## Calculated minimum direct gap and effective electron mass of crystals that contain silicon

The following data cover 10 crystals that contain silicon. Their minimum direct gap and effective electron mass were calculated with PBEsol, using SIESTA 5.4.2. All crystal structures were relaxed beforehand with PBE.

```
crystal	structure	minimum direct gap (eV)	electron mass (mₑ)
Si2GeSn3N8	Pm	1.0	0.227
Ga2SiO5	Pnma	3.0	0.331
HfSiC2	P6_3mc	1.0	0.513
Ti3Pt3SiGe2	P3m1	1.3	0.544
Si2GeN4	Cc	3.3	0.561
SnSiO4	R-3m	2.4	0.565
HfSi2O6	C222	5.2	0.573
SnSiO4	Cc	3.1	0.721
Si3SnO8	C2	3.4	0.833
TiSiO4	R-3m	3.8	3.073
```

Where the minimum direct gap is larger, the effective electron mass is generally larger too. Compare Ga2SiO5 with Ti3Pt3SiGe2: the minimum direct gap is 3.0 eV for Ga2SiO5 and 1.3 eV for Ti3Pt3SiGe2, so larger for Ga2SiO5, whereas the effective electron mass of Ga2SiO5, 0.331 mₑ, is smaller than that of Ti3Pt3SiGe2, 0.544 mₑ. The mean minimum direct gap is 3.5 eV for the 6 crystals that contain oxygen and 1.6 eV for the remainder.